# Point defects in crystals that contain platinum: distance to the site's neighbours and change in volume per atom

We now look at 13 point defects in crystals that contain platinum. Their distance to the site's neighbours and change in volume per atom, as given below, come from SCAN calculations carried out in VASP 6.6.1.

```json
[
  {"crystal": "PdPt", "crystal structure": "P4/mmm", "defect": "25% Pb, −0.5% biaxial strain in the (001) plane", "mean distance to neighbours (Å)": 2.79, "change in volume (%)": 4.8},
  {"crystal": "HfPtSi", "crystal structure": "Pnma", "defect": "In-doped, cell of 24 atoms", "mean distance to neighbours (Å)": 2.75, "change in volume (%)": 2.7},
  {"crystal": "Co3Ni4Pt", "crystal structure": "P4/mmm", "defect": "25% Cu", "mean distance to neighbours (Å)": 2.57, "change in volume (%)": 1.4},
  {"crystal": "HgPt2Se3", "crystal structure": "P-3m1", "defect": "25% Au", "mean distance to neighbours (Å)": 2.62, "change in volume (%)": 1.3},
  {"crystal": "BaPt5", "crystal structure": "P6/mmm", "defect": "10% Ag", "mean distance to neighbours (Å)": 2.72, "change in volume (%)": 1.2},
  {"crystal": "Ti3Pt", "crystal structure": "Pm-3n", "defect": "Hf-doped, cell of 32 atoms", "mean distance to neighbours (Å)": 2.93, "change in volume (%)": 1.0},
  {"crystal": "Ni2PtIrSi4", "crystal structure": "Pm", "defect": "12.5% Pd, −1% biaxial strain in the (100) plane", "mean distance to neighbours (Å)": 2.61, "change in volume (%)": 0.9},
  {"crystal": "ZnAlPt6", "crystal structure": "P4/mmm", "defect": "Ge-doped, cell of 32 atoms", "mean distance to neighbours (Å)": 2.74, "change in volume (%)": 0.4},
  {"crystal": "LiPt2Sn", "crystal structure": "P6_3/mmc", "defect": "Zn-doped, cell of 32 atoms", "mean distance to neighbours (Å)": 3.02, "change in volume (%)": 0.1},
  {"crystal": "LaPt5", "crystal structure": "P6/mmm", "defect": "10% Cu", "mean distance to neighbours (Å)": 2.60, "change in volume (%)": -1.6},
  {"crystal": "LuPtBi", "crystal structure": "half-Heusler", "defect": "25% Ni", "mean distance to neighbours (Å)": 2.78, "change in volume (%)": -2.3},
  {"crystal": "PtSi", "crystal structure": "Pnma", "defect": "25% Cu", "mean distance to neighbours (Å)": 2.61, "change in volume (%)": -2.3},
  {"crystal": "Co2NiPt", "crystal structure": "P3m1", "defect": "25% Fe", "mean distance to neighbours (Å)": 2.59, "change in volume (%)": -2.5}
]
```

- For this set of crystals, the distance to the site's neighbours and the change in volume per atom vary without any clear link between them.
- PdPt with 25% Pb has the largest change in volume per atom of the table, 4.8 %. At the other end is Co2NiPt with 25% Fe, with -2.5 %.
- Although HgPt2Se3 with 25% Au and PtSi with 25% Cu share nearly the same distance to the site's neighbours, 2.62 Å and 2.61 Å, they differ clearly in change in volume per atom, which is 1.3 % for HgPt2Se3 with 25% Au and -2.3 % for PtSi with 25% Cu.